# Films with (11-20) faces: computed density of states at the Fermi level and work function

Here are the calculated density of states at the Fermi level and work function for 7 films with (11-20) faces, obtained with PBE in GPAW.

```
crystal          crystal structure                    film  DOS at the Fermi level (states/eV per atom)  work function (eV)
Ge3C(11-20)                    R3m                   5.5 Å                                        0.514                4.62
MoN(11-20)                       –  7 Å, Mo at the surface                                        0.768                4.31
V2Mo3N5(11-20)                   –   7 Å, V at the surface                                        0.569                3.92
MgPb(11-20)                   R-3m                   8.9 Å                                        0.548                3.69
Ti2Mo3N5(11-20)                  –  7 Å, Ti at the surface                                        0.425                3.70
WN(11-20)                  WC type                   8.6 Å                                        0.486                4.49
Nb2Mo3N5(11-20)                  –  7 Å, Nb at the surface                                        0.562                4.03
```

The density of states at the Fermi level is highest for MoN(11-20) (0.768 states/eV per atom) and lowest for Ti2Mo3N5(11-20) (0.425 states/eV per atom). For this set, the work function and the density of states at the Fermi level appear unrelated.